## Crystals of three elements, with calculated maximum zone-centre phonon frequency without LO shift and volume per atom

The table listed the maximum zone-centre phonon frequency without LO shift and volume per atom of 15 crystals of three elements, calculated with PBE+D4 in CP2K.

```
crystal            max. phonon at Γ, no LO shift (cm⁻¹)  volume per atom (Å³)
Zn3CdO4 (Amm2)                                   567.23                 13.82
In3SbP2 (P3m1)                                   312.32                 28.76
Li2AuP (P6_3/mmc)                                464.33                 14.94
CaCdBr4 (P2/m)                                   226.31                 30.49
GaTlP2 (R3m)                                     349.57                 23.77
CaCdI4 (P2/m)                                    204.86                 37.48
CaCdCl4 (P2/m)                                   264.01                 26.13
Hg2PBr (R3m)                                     287.76                 30.06
GaAlAs2 (P-4m2)                                  374.34                 22.88
Al2PN (Pmc2_1)                                   668.42                 14.62
Li2CuAs (Heusler)                                405.33                 13.06
Zn3CdSe4 (Amm2)                                  238.63                 25.66
KZnP (P6_3/mmc)                                  341.61                 24.21
In2AsP (P3m1)                                    303.18                 27.25
GaIn2As3 (I-4m2)                                 237.46                 26.76
```

A higher maximum zone-centre phonon frequency without LO shift mostly went together with a smaller volume per atom. The tendency did not hold for In3SbP2 and Zn3CdSe4. With a higher maximum zone-centre phonon frequency without LO shift (312.32 cm⁻¹ against 238.63 cm⁻¹), In3SbP2 nevertheless had the larger volume per atom of the two (28.76 Å³ against 25.66 Å³). Where a single element was replaced by the one below it in its group, the volume per atom increased each time (CaCdCl4 26.13 Å³, CaCdBr4 30.49 Å³, CaCdI4 37.48 Å³). Divided into the 3 crystals that contain calcium and the remaining ones, the table gave mean values of volume per atom of 31.37 Å³ and 22.15 Å³.